### Table of effective hole mass, formation energy and volume per atom for crystals that contain tin

The following entries cover 16 crystals that contain tin. Their effective hole mass, formation energy and volume per atom are calculated values, obtained with PBE in ABINIT 10.8.3. The mean atomic mass is not a calculated result but follows directly from the formula.

```json
[
  {"crystal": "SnC7", "structure": "P-43m", "mean atomic mass (u)": 25, "hole mass (mₑ)": 0.37, "formation energy (eV/atom)": 1.3187, "volume per atom (Å³)": 8.15},
  {"crystal": "Ti2SiSnO8", "structure": "I-4m2", "mean atomic mass (u)": 31, "hole mass (mₑ)": 1.46, "formation energy (eV/atom)": -2.3000, "volume per atom (Å³)": 11.07},
  {"crystal": "Si2GeSnO8", "structure": "Immm", "mean atomic mass (u)": 31, "hole mass (mₑ)": 1.40, "formation energy (eV/atom)": -1.9808, "volume per atom (Å³)": 9.51},
  {"crystal": "ZrTiSiSnO8", "structure": "I-4m2", "mean atomic mass (u)": 34, "hole mass (mₑ)": 3.67, "formation energy (eV/atom)": -2.4351, "volume per atom (Å³)": 11.83},
  {"crystal": "SiGeSn2O8", "structure": "Imm2", "mean atomic mass (u)": 39, "hole mass (mₑ)": 1.46, "formation energy (eV/atom)": -1.7375, "volume per atom (Å³)": 10.70},
  {"crystal": "HfSi2SnO8", "structure": "I-4m2", "mean atomic mass (u)": 40, "hole mass (mₑ)": 2.40, "formation energy (eV/atom)": -2.5758, "volume per atom (Å³)": 11.03},
  {"crystal": "GeSnO4", "structure": "Pnc2", "mean atomic mass (u)": 43, "hole mass (mₑ)": 2.31, "formation energy (eV/atom)": -1.5152, "volume per atom (Å³)": 10.87},
  {"crystal": "TiSnO3", "structure": "cubic perovskite", "mean atomic mass (u)": 43, "hole mass (mₑ)": 0.37, "formation energy (eV/atom)": -2.1740, "volume per atom (Å³)": 12.28},
  {"crystal": "ZrTiSn2O6", "structure": "P4mm", "mean atomic mass (u)": 47, "hole mass (mₑ)": 0.54, "formation energy (eV/atom)": -2.3261, "volume per atom (Å³)": 14.31},
  {"crystal": "Ca3Ga3Ge2SnH3", "structure": "R3", "mean atomic mass (u)": 50, "hole mass (mₑ)": 0.08, "formation energy (eV/atom)": -0.4060, "volume per atom (Å³)": 18.85},
  {"crystal": "SnO2", "structure": "rutile", "mean atomic mass (u)": 50, "hole mass (mₑ)": 1.50, "formation energy (eV/atom)": -1.5666, "volume per atom (Å³)": 12.66},
  {"crystal": "NaSn2BiO6", "structure": "P4mm", "mean atomic mass (u)": 57, "hole mass (mₑ)": 1.06, "formation energy (eV/atom)": -1.3793, "volume per atom (Å³)": 14.94},
  {"crystal": "ZrHf2SnO8", "structure": "I-42m", "mean atomic mass (u)": 58, "hole mass (mₑ)": 1.61, "formation energy (eV/atom)": -2.9204, "volume per atom (Å³)": 11.54},
  {"crystal": "HfSnO4", "structure": "P-4m2", "mean atomic mass (u)": 60, "hole mass (mₑ)": 1.86, "formation energy (eV/atom)": -2.4216, "volume per atom (Å³)": 11.67},
  {"crystal": "ZrSn3C4", "structure": "P-43m", "mean atomic mass (u)": 62, "hole mass (mₑ)": 0.74, "formation energy (eV/atom)": 0.5647, "volume per atom (Å³)": 16.59},
  {"crystal": "ScSnSe2I", "structure": "I-4m2", "mean atomic mass (u)": 90, "hole mass (mₑ)": 0.33, "formation energy (eV/atom)": -0.9116, "volume per atom (Å³)": 34.17}
]
```

Of the crystals listed, ZrTiSiSnO8 has the largest effective hole mass, at 3.67 mₑ, and Ca3Ga3Ge2SnH3 the smallest, at 0.08 mₑ. A higher formation energy generally goes with a smaller effective hole mass in this table, with some exceptions. One exception is GeSnO4: its formation energy of -1.5152 eV/atom is higher than the -2.3261 eV/atom of ZrTiSn2O6, but its effective hole mass, 2.31 mₑ, is larger than that of ZrTiSn2O6, 0.54 mₑ.